Density and volume per atom of crystals of space group P-4m2

We calculate the density and volume per atom of 9 crystals of space group P-4m2 with optB88-vdW in VASP, and the following table reports the results. The column of mean atomic masses follows from the formulas and owes nothing to the calculations.

| crystal | mean atomic mass (u) | density (g/cm³) | volume per atom (Å³) |
|---|---|---|---|
| NbAl2W5 | 133.3 | 13.95 | 15.866 |
| SiSn3 | 96.1 | 4.97 | 32.118 |
| GaAlSb2 | 85.1 | 4.71 | 29.972 |
| In2AsP | 83.9 | 4.99 | 27.904 |
| SiPbC2 | 64.8 | 7.62 | 14.120 |
| ScInSnC2 | 60.5 | 4.79 | 20.969 |
| ScZnInC2 | 49.8 | 5.28 | 15.675 |
| Ga2PN | 46.1 | 4.82 | 15.896 |
| Li4AlGaRh2 | 41.3 | 5.13 | 13.361 |

NbAl2W5 shows the highest density in the table (13.95 g/cm³), while GaAlSb2 shows the lowest (4.71 g/cm³). The density and the volume per atom largely run against each other: where the density is higher, the volume per atom is usually smaller. NbAl2W5 and Li4AlGaRh2 depart from the trend. With a density of 13.95 g/cm³, NbAl2W5 exceeds Li4AlGaRh2 (5.13 g/cm³), yet the volume per atom of NbAl2W5, 15.866 Å³, is larger than that of Li4AlGaRh2, 13.361 Å³. Although the atoms of NbAl2W5 occupy more room than those of Li4AlGaRh2, NbAl2W5 has the higher density. Its atoms are heavier on average, 133.3 u against 41.3 u, and this outweighs the larger volume per atom. A comparison of SiSn3 with ScInSnC2 gives one more exception. The density is higher for SiSn3 (4.97 g/cm³) than for ScInSnC2 (4.79 g/cm³), but the volume per atom is larger for SiSn3 (32.118 Å³) than for ScInSnC2 (20.969 Å³). What makes SiSn3 denser than ScInSnC2, in spite of its larger volume per atom, is the mean atomic mass. It amounts to 96.1 u for SiSn3 and to 60.5 u for ScInSnC2. GaAlSb2 and ScInSnC2 have nearly the same density, 4.71 g/cm³ and 4.79 g/cm³, yet their volume per atom differs clearly: 29.972 Å³ against 20.969 Å³.